**Minimum direct gaps of crystals that contain sodium**

Calculated with TPSS in VASP, the minimum direct gaps of 9 crystals that contain sodium are listed here. All calculations use structures relaxed with PBEsol. Mean atomic mass needs no calculation and is derived from the formula.

| crystal | mean atomic mass (u) | minimum direct gap (eV) |
|---|---|---|
| Na3Li2F5 (R-3m) | 17.8 | 7.25 |
| NaCu3O2 (R-3m) | 40.9 | 1.33 |
| KNaMg2As2 (P4mm) | 43.4 | 1.21 |
| NaNbO3 (R-3) | 32.8 | 4.26 |
| NaNbO3 (R3c) | 32.8 | 2.97 |
| NaLiTa2O6 (Cmmm) | 48.8 | 2.92 |
| NaNbO3 (cubic perovskite) | 32.8 | 2.36 |
| Na2HgO2 (I4/mmm) | 55.7 | 1.97 |
| BaNa2MgP2O8 (P-3m1) | 28.4 | 5.33 |

As a rule, though not in every case, the crystals with a larger minimum direct gap have a lower mean atomic mass. NaLiTa2O6 and NaCu3O2 go against this tendency. The minimum direct gap of NaLiTa2O6 is 2.92 eV and that of NaCu3O2 is 1.33 eV, but the mean atomic mass of NaLiTa2O6, 48.8 u, is higher than that of NaCu3O2, 40.9 u.

Na3Li2F5 has the largest minimum direct gap in the table, 7.25 eV. The smallest belongs to KNaMg2As2, with 1.21 eV. For NaNbO3 (R3c) and NaLiTa2O6 the minimum direct gaps are nearly equal, 2.97 eV and 2.92 eV, while the mean atomic masses differ clearly, 32.8 u and 48.8 u.